The table below gives the Poisson's ratio, maximum zone-centre phonon frequency without LO shift and elastic constant C33 for 15 crystals of space group P4/mmm that contain oxygen. All values were obtained from MACE-MPA-0 calculations carried out in MACE.

| crystal | Poisson's ratio | max. phonon at Γ, no LO shift (cm⁻¹) | C33 (GPa) |
|---|---|---|---|
| Ba2TaIrO6 | 0.30 | 638.8 | 267 |
| InPbO2 | 0.31 | 111.2 | 130 |
| Ba2TaFeO6 | 0.26 | 652.1 | 186 |
| Ba2HfNbO6 | 0.28 | 627.1 | 286 |
| La3Al2CoO9 | 0.26 | 632.9 | 275 |
| NaLaSn2O6 | 0.29 | 732.4 | 270 |
| ScPb2SbO6 | 0.27 | 735.0 | 254 |
| CsLaHf2O6 | 0.27 | 739.8 | 334 |
| Sr2VBiO6 | 0.29 | 664.1 | 256 |
| CaTiAl2O6 | 0.25 | 871.1 | 367 |
| CaHf2PbO6 | 0.29 | 812.4 | 326 |
| Ce2AlRuO6 | 0.35 | 799.8 | 340 |
| LaMgNO | 0.25 | 471.0 | 194 |
| LaV2AgO6 | 0.35 | 455.0 | 248 |
| HfAl2SnO6 | 0.25 | 858.9 | 315 |

For the majority of entries, a crystal whose maximum zone-centre phonon frequency without LO shift is higher than that of another also has a higher elastic constant C33. Comparing ScPb2SbO6 and Ba2HfNbO6 shows a deviation from this behaviour, since ScPb2SbO6 combines a higher maximum zone-centre phonon frequency without LO shift (735.0 cm⁻¹ against 627.1 cm⁻¹) with an elastic constant C33 that is lower (254 GPa against 286 GPa).